Calculated maximum zone-centre phonon frequency without LO shift, volume per atom, density of states near the Fermi level and density are tabulated for 10 crystals of two elements. Calculations were done with HSEsol in the unnamed plane-wave code.

```
crystal	structure	max. phonon at Γ, no LO shift (cm⁻¹)	volume per atom (Å³)	DOS within 0.2 eV of the Fermi level (states/eV per atom)	density (g/cm³)
Pd3Se2	R32	231.51	18.13	0.28	8.74
MoSi2	Cmcm	382.95	13.23	0.28	6.36
VSi2	Cmcm	486.94	12.53	0.29	4.73
NbSi2	Cmcm	454.19	14.57	0.31	5.66
Co3Pt	Cu3Au type	264.70	12.17	0.32	12.69
ZrCo	CsCl type	200.08	16.47	0.37	7.57
V2Ga	I4/mmm	310.63	13.27	0.47	7.16
Nb2Ru	I4/mmm	282.36	16.00	0.55	9.93
Fe3Pt	Cu3Au type	262.90	13.10	0.68	11.50
RuMo2	I4/mmm	299.34	14.64	0.83	11.08
```

Where the maximum zone-centre phonon frequency without LO shift is higher, the density is usually lower. Against this trend, the density of Co3Pt (12.69 g/cm³) is higher than that of ZrCo (7.57 g/cm³), even though the maximum zone-centre phonon frequency without LO shift of Co3Pt (264.70 cm⁻¹) is higher than that of ZrCo (200.08 cm⁻¹).

A further exception is found for RuMo2 and Pd3Se2: RuMo2 has the higher maximum zone-centre phonon frequency without LO shift (299.34 cm⁻¹ against 231.51 cm⁻¹), yet its density is higher than that of Pd3Se2 (11.08 g/cm³ against 8.74 g/cm³). Averaged over the 3 crystals that contain silicon, the maximum zone-centre phonon frequency without LO shift is 441.36 cm⁻¹. Over the remaining crystals it is 264.50 cm⁻¹. VSi2 has the highest maximum zone-centre phonon frequency without LO shift in the table, at 486.94 cm⁻¹. ZrCo has the lowest, at 200.08 cm⁻¹.